The table below lists the density, effective electron mass, minimum direct gap and volume per atom of 11 crystals of space group R3m that contain germanium, all calculated with PBEsol in VASP 6.6.1.

| crystal | density (g/cm³) | electron mass (mₑ) | minimum direct gap (eV) | volume per atom (Å³) |
|---|---|---|---|---|
| GePbTeSe | 7.40 | 0.14 | 0.398 | 27.3 |
| Si3Ge4 | 4.14 | 0.25 | 0.674 | 21.5 |
| Si3Ge2 | 3.62 | 0.28 | 0.851 | 21.0 |
| Ti4NiPt3Ge4 | 9.36 | 2.13 | 1.212 | 16.6 |
| Si4Ge | 2.99 | 0.27 | 1.221 | 20.5 |
| Ti5Pt5Si2Ge3 | 9.70 | 0.53 | 1.250 | 17.0 |
| Si6Ge | 2.80 | 0.26 | 1.252 | 20.4 |
| Si9Ge | 2.66 | 0.26 | 1.345 | 20.3 |
| ZrSiGe4N8 | 5.99 | 0.23 | 1.824 | 10.3 |
| ScGe3H3O6 | 3.44 | 0.80 | 2.157 | 13.4 |
| InGe3H3O6 | 4.00 | 1.36 | 2.387 | 13.8 |

The volume per atom and the minimum direct gap tend to move in opposite directions: where the volume per atom is larger, the minimum direct gap is usually smaller. One exception is Si6Ge compared with Ti4NiPt3Ge4. Its volume per atom of 20.4 Å³ exceeds the 16.6 Å³ of Ti4NiPt3Ge4, while its minimum direct gap of 1.252 eV is larger than the 1.212 eV of Ti4NiPt3Ge4. The volume per atom ranges from 10.3 Å³ for ZrSiGe4N8 up to 27.3 Å³ for GePbTeSe.